## A comparison of minimum direct gaps in crystals that contain tin

In the following table, 13 crystals that contain tin are compared by their minimum direct gaps. These values come from calculations with WC in GPAW 26.7.0. For the relaxation of the crystal structures, r2SCAN was used, a different method from the one behind these values. It should be said that the mean atomic mass is taken from the formula and not from the calculations.

| crystal | minimum direct gap (eV) | mean atomic mass (u) |
|---|---|---|
| K2SnF6 (Fm-3m) | 5.6 | 34.5 |
| Tl2SnF6 (Fm-3m) | 4.3 | 71.3 |
| Ca2TiSnO6 (P4/mmm) | 3.1 | 34.3 |
| K2SnCl6 (Fm-3m) | 2.4 | 45.5 |
| SrTi2SnO6 (Amm2) | 2.0 | 39.8 |
| SrCaSn2O6 (P4/mmm) | 1.6 | 46.1 |
| Rb2SnBr6 (Fm-3m) | 1.2 | 85.5 |
| K2SnBr6 (Fm-3m) | 1.1 | 75.1 |
| Cs2SnI3Br3 (R3m) | 0.6 | 111.7 |
| Lu2SnTe (I-42d) | 0.3 | 149.1 |
| Sr2Sn (Pnma) | 0.2 | 98.0 |
| Si5Sn (I-4m2) | 0.2 | 43.2 |
| SnPb2Te2Se (Imm2) | 0.2 | 144.5 |

When the crystals are compared, those with a higher mean atomic mass usually show a smaller minimum direct gap, though there may be exceptions. Rb2SnBr6 departs from this tendency: its mean atomic mass is higher than that of Si5Sn (85.5 u against 43.2 u), yet its minimum direct gap is larger (1.2 eV against 0.2 eV). Tl2SnF6 and SrTi2SnO6 also go against the tendency. Although Tl2SnF6 has a higher mean atomic mass than SrTi2SnO6, at 71.3 u versus 39.8 u, the minimum direct gap of Tl2SnF6 is larger, with 4.3 eV against 2.0 eV for SrTi2SnO6. For the crystals that contain potassium, 3 in total, the mean minimum direct gap is 3.0 eV. For the rest it is 1.4 eV.